# Table of minimum direct gaps for crystals that contain potassium

This table gives the minimum direct gaps of 11 crystals that contain potassium, as obtained from HSE06@PBE calculations carried out in GPAW. Before these calculations, the structures were relaxed with a different method, PBEsol. The mean atomic mass is given for reference. It depends only on the formula and was not computed.

```
crystal                   minimum direct gap (eV)  mean atomic mass (u)
KClO4 (Pnma)                                  7.9                  23.1
KC (I4_1/acd)                                 4.5                  25.6
KSrH3 (cubic perovskite)                      2.7                  25.9
K3TaO8 (I-42m)                                5.8                  35.5
KAgO (I4/mmm)                                 3.0                  54.3
KSn2BiO6 (Amm2)                               3.9                  58.1
K3IBr2 (P-6m2)                                4.5                  67.3
CsKPb2Cl6 (P4/mmm)                            2.5                  79.9
CsKSn2Br6 (P4/mmm)                            0.9                  88.9
K2TeI3Br3 (R3m)                               2.5                  91.8
CsKPb2Br6 (P4/mmm)                            2.1                 106.6
```

In most cases, a higher mean atomic mass goes together with a smaller minimum direct gap. K3IBr2 is an exception to this trend: its mean atomic mass is higher than that of KSrH3 (67.3 u against 25.9 u), yet its minimum direct gap is larger (4.5 eV against 2.7 eV). The minimum direct gap is largest for KClO4 (7.9 eV) and smallest for CsKSn2Br6 (0.9 eV).